### Net spin moments per atom of crystals of space group R3m

The net spin moments per atom listed here for 17 crystals of space group R3m are calculated values. We obtained them with r2SCAN in VASP. The atomic positions and cell shapes were taken from a prior relaxation with PBE+U. The mean atomic mass is included for reference. It follows from the formula and involves no calculation of the crystal.

\begin{tabular}{lrr}
\hline
crystal & net moment per atom (μB) & mean atomic mass (u) \\
\hline
LiMn5O7F & 1.50 & 29 \\
LiMn5O8 & 1.43 & 29 \\
Mn3ZnFe8O16 & 0.89 & 33 \\
BaV3O6 & 0.50 & 39 \\
Rb2ZnFeF6 & 0.40 & 41 \\
LiCo2Rh3O8 & 0.28 & 40 \\
Zn3CrAlO6 & 0.27 & 34 \\
MnPb4As3O13 & 0.19 & 63 \\
RbFe11O17 & 0.17 & 34 \\
Ba4MnOs2O12 & 0.16 & 62 \\
Co3Ni2AgO8 & 0.14 & 38 \\
Sr3Mn2CrO9 & 0.13 & 38 \\
RbAl8Ni3O17 & 0.10 & 26 \\
LiAl2Co3O8 & 0.00 & 26 \\
V4Pb3O13 & 0.00 & 52 \\
YZn3CoO6 & 0.00 & 40 \\
LiAl3Fe2O8 & 0.00 & 23 \\
\hline
\end{tabular}

Sorting by mean atomic mass does not put the crystals in any recognisable order of net spin moment per atom. On average, the net spin moment per atom is 0.72 μB for the 6 crystals that contain manganese, and 0.17 μB for the rest.